For 6 crystals that contain gold, the table gives the Fermi velocities calculated with r2SCAN+D3(BJ) in GPAW. Before these calculations, all structures were relaxed with PBE+D3(BJ). No calculation is involved in the mean atomic mass, which is taken from the formula.

| crystal | mean atomic mass (u) | mean Fermi velocity (×10⁵ m/s) |
|---|---|---|
| AuSe3 (P4/mmm) | 108.5 | 11.7 |
| AuSbS2 (P4mm) | 95.7 | 10.9 |
| AuSbSe2 (P4mm) | 119.2 | 10.0 |
| InAuO2 (P4mm) | 85.9 | 5.2 |
| AlAuPCl (R3m) | 72.6 | 4.5 |
| GaAuO2 (P4mm) | 74.7 | 2.2 |

As a rule, a higher Fermi velocity goes with a higher mean atomic mass in this table, though not in every case. Compared with AuSbSe2, AuSe3 has the higher Fermi velocity (11.7 ×10⁵ m/s against 10.0 ×10⁵ m/s), yet its mean atomic mass, at 108.5 u against 119.2 u, is lower. Fermi velocity ranges from 2.2 ×10⁵ m/s for GaAuO2 to 11.7 ×10⁵ m/s for AuSe3.